For this exercise we calculated the mean nearest-neighbour distance and surface energy of 7 films with (10-10) faces with EAM, using LAMMPS 22 Jul 2025, and collected the results in the table.

| crystal | crystal structure | film | mean nearest-neighbour distance (Å) | surface energy (J/m²) |
|---|---|---|---|---|
| CoPt(10-10) | R-3m | 4.6 Å | 2.4854 | 2.623 |
| Ni(10-10) | hcp | 8.5 Å | 2.4592 | 1.752 |
| Pd(10-10) | hcp | 19.2 Å | 2.7121 | 1.605 |
| Al3Cu(10-10) | P-3m1 | 4.8 Å | 2.5681 | 0.981 |
| Al(10-10) | hcp | 9.9 Å | 2.7298 | 0.689 |
| Re(10-10) | hcp | 11.9 Å | 2.7148 | 2.432 |
| Ag(10-10) | P6_3/mmc | 5.1 Å | 2.8334 | 0.651 |

In most cases, the crystal with the larger mean nearest-neighbour distance has the lower surface energy. A counterexample is found in Re(10-10) and Al3Cu(10-10): 2.7148 Å against 2.5681 Å in mean nearest-neighbour distance, so Re(10-10) has the larger mean nearest-neighbour distance, but 2.432 J/m² against 0.981 J/m² in surface energy, so its surface energy is higher. The mean nearest-neighbour distance ranges from 2.4592 Å for Ni(10-10) to 2.8334 Å for Ag(10-10).